**Table of gap between filled and empty levels, outward shift of the neighbours and maximum shift of a host atom for point defects in crystals that contain chromium**

The table below lists gap between filled and empty levels, outward shift of the neighbours and maximum shift of a host atom for 15 point defects in crystals that contain chromium. All values were calculated with PBEsol in the unnamed code.

```
crystal     crystal structure                                                                      defect  gap between filled and empty levels (eV)  mean outward shift of neighbours (Å)  max. shift of a host atom (Å)
Li2CrO4                  Cmcm                                   O vacancy (2-fold site), cell of 27 atoms                                      0.07                                   1.3                            1.3
LiCr3O8                  Pnnm                                  Cr vacancy (4-fold site), cell of 47 atoms                                      0.00                                  -0.2                            1.1
CrAgS2                    R3m  S-on-Ag antisite, −2% biaxial strain in the (0001) plane, cell of 28 atoms                                      0.00                                   0.1                            0.8
ZnCr2Se2O2                 Cm                                  Se vacancy (site 1 of 3), cell of 27 atoms                                      0.05                                   0.2                            0.8
Cr2F5                    C2/c                                  Cr vacancy (4-fold site), cell of 27 atoms                                      0.00                                   0.3                            0.7
Rb3Cr2Cl9            P6_3/mmc                                  Cl vacancy (5-fold site), cell of 27 atoms                                      0.45                                   0.1                            0.3
MnCr2O4                spinel                                   O vacancy (site 1 of 2), cell of 27 atoms                                      0.66                                  -0.1                            0.2
NaCrSe2                  R-3m                                                Cr vacancy, cell of 27 atoms                                      0.00                                   0.2                            0.2
MgMnCr4Se8              F-43m                                                Cr vacancy, cell of 27 atoms                                      0.00                                   0.1                            0.1
MgCr2O4              I4_1/amd                                                 O vacancy, cell of 27 atoms                                      0.83                                  -0.1                            0.1
Cr2O3                    R-3c                                                Cr vacancy, cell of 39 atoms                                      0.12                                   0.1                            0.1
CrCuS2                    R3m                                                Cu vacancy, cell of 27 atoms                                      0.00                                   0.0                            0.1
NaCrS2                   R-3m                                                Na vacancy, cell of 27 atoms                                      0.00                                   0.0                            0.1
CrSi2                  P6_422                                                Cr vacancy, cell of 26 atoms                                      0.02                                   0.0                            0.1
CrF3                     R-3c                                                 F vacancy, cell of 31 atoms                                      0.13                                   0.0                            0.1
```

Sorting by outward shift of the neighbours doesn't bring the gap between filled and empty levels into any clear order.